The table covers 11 films with (110) faces. Its columns give the ionisation energy and minimum direct gap. Every value comes from a calculation with SCAN in VASP. Before these calculations, the structures had been relaxed with r2SCAN.

| crystal | crystal structure | film | ionisation energy (eV) | minimum direct gap (eV) |
|---|---|---|---|---|
| ZrCoBi(110) | half-Heusler | 11.0 Å | 4.13 | 0.28 |
| Mg2C(110) | antifluorite | 15.3 Å | 4.11 | 0.85 |
| YN(110) | rock salt | 10.3 Å | 2.97 | 1.00 |
| InAgSe2(110) | I-42d | 8.6 Å | 5.88 | 1.38 |
| TiO2(110) | rutile | 13.0 Å | 7.75 | 2.40 |
| SrS(110) | rock salt | 8.5 Å | 4.36 | 2.71 |
| GeO2(110) | I-42d | 5.4 Å | 8.35 | 2.90 |
| AgGaS2(110) | I-42d | 4.1 Å | 6.55 | 3.05 |
| Si3Ge(110) | Pmma | 4.1 Å, H-capped | 5.93 | 3.23 |
| ScAsO4(110) | I4_1/amd | 4.8 Å | 8.24 | 3.90 |
| Si2N2O(110) | Cmc2_1 | 18.9 Å | 6.95 | 4.45 |

Where the ionisation energy is higher, the minimum direct gap is mostly larger too. TiO2(110) and Si3Ge(110) break the tendency. With 7.75 eV, the ionisation energy of TiO2(110) is higher than the 5.93 eV of Si3Ge(110). Its minimum direct gap, 2.40 eV, is smaller than the 3.23 eV of Si3Ge(110). Another counterexample is GeO2(110) compared with Si2N2O(110). GeO2(110) has the higher ionisation energy (8.35 eV vs. 6.95 eV). Its minimum direct gap is smaller (2.90 eV vs. 4.45 eV).